Data on density and band gap for crystals of space group P-43m

Calculations with r2SCAN in the unnamed plane-wave code supplied the density and band gap shown here for 8 crystals of space group P-43m. Mean atomic mass is not a calculated result but follows from the chemical formula.

```
crystal         density (g/cm³)  band gap (eV)  mean atomic mass (u)
Hf4PdPt3Ge4                12.2           1.01                 141.3
Zr4PdPt3Ge4                 9.6           1.08                 112.3
Ti4PdPt3Ge4                 9.3           1.05                  97.8
Al5Ga3Au4                   8.6           0.00                  94.3
Ti4Pd3PtGe4                 8.0           0.72                  83.0
Al4Ni5Cu7                   7.6           0.00                  52.9
Mn4Al4CoNi3Si4              6.4           0.00                  42.2
B4As3N                      5.1           0.30                  35.3
```

Across the table, band gap mostly increases along with density, so a higher density tends to mean a larger band gap. For Al5Ga3Au4 (density 8.6 g/cm³, band gap 0.00 eV) and B4As3N (density 5.1 g/cm³, band gap 0.30 eV), the tendency fails: the higher density belongs to Al5Ga3Au4, yet its band gap is smaller.